Calculations with r2SCAN in the unnamed plane-wave code give the static permittivity, electronic permittivity and maximum zone-centre phonon frequency without LO shift listed below for 8 crystals of space group I4/mmm.

```
crystal	static relative permittivity	electronic relative permittivity	max. phonon at Γ, no LO shift (cm⁻¹)
Ba2SnO4	17	3.99	605.0
Ba2ZrO4	35	4.15	532.9
Zr2N2O	14	5.30	752.8
Ba2PbO4	27	4.63	557.4
Ca4As2O	23	6.92	429.6
BaO2	14	3.36	909.0
Cd2SiO4	23	4.40	794.8
Ba2GeO4	35	4.14	535.3
```

As a general tendency, the static permittivity is lower where the maximum zone-centre phonon frequency without LO shift is higher. One exception concerns Ba2GeO4 and Ca4As2O. The maximum zone-centre phonon frequency without LO shift is higher for Ba2GeO4 (535.3 cm⁻¹) than for Ca4As2O (429.6 cm⁻¹), while the static permittivity of Ba2GeO4, at 35, is higher than that of Ca4As2O, at 23. For Ba2GeO4 535.3 cm⁻¹, Ba2SnO4 605.0 cm⁻¹, Ba2PbO4 557.4 cm⁻¹, where one element is replaced by the next one down its group, the maximum zone-centre phonon frequency without LO shift does not follow a single direction. The highest maximum zone-centre phonon frequency without LO shift in the table belongs to BaO2, at 909.0 cm⁻¹, and the lowest to Ca4As2O, at 429.6 cm⁻¹.